Crystals that contain gallium: density and volume per atom

Calculated density and volume per atom of 9 crystals that contain gallium (PBE, VASP 6.6.1). The formula alone gives the mean atomic mass. It is not a calculated result.

| crystal | density (g/cm³) | volume per atom (Å³) | mean atomic mass (u) |
|---|---|---|---|
| Ga2Se3 (Cc) | 4.8 | 26.1 | 75.27 |
| Ga2SbP (F-43m) | 4.8 | 25.3 | 73.05 |
| Al2Ga3Sb5 (I-4m2) | 4.8 | 30.1 | 87.19 |
| Al2Ga2BiAs3 (Pm) | 5.0 | 25.9 | 78.39 |
| Ga2In2Sb2AsP (Pm) | 5.1 | 29.0 | 89.81 |
| AlGa2SbN2 (P3m1) | 5.2 | 16.9 | 52.70 |
| AlGaIn2N4 (Fmm2) | 5.9 | 13.4 | 47.80 |
| AlGaIn3N5 (R3m) | 6.0 | 14.1 | 51.12 |
| Ta4GaTe4Se4 (F-43m) | 8.0 | 25.7 | 124.60 |

- The largest volume per atom belongs to Al2Ga3Sb5, at 30.1 Å³. The smallest volume per atom belongs to AlGaIn2N4, at 13.4 Å³.
- Volume per atom and mean atomic mass tend to rise together.
- The trend does not hold for Ga2Se3 and Ta4GaTe4Se4. Ga2Se3 has the larger volume per atom, 26.1 Å³ against 25.7 Å³, but its mean atomic mass is lower, 75.27 u against 124.60 u.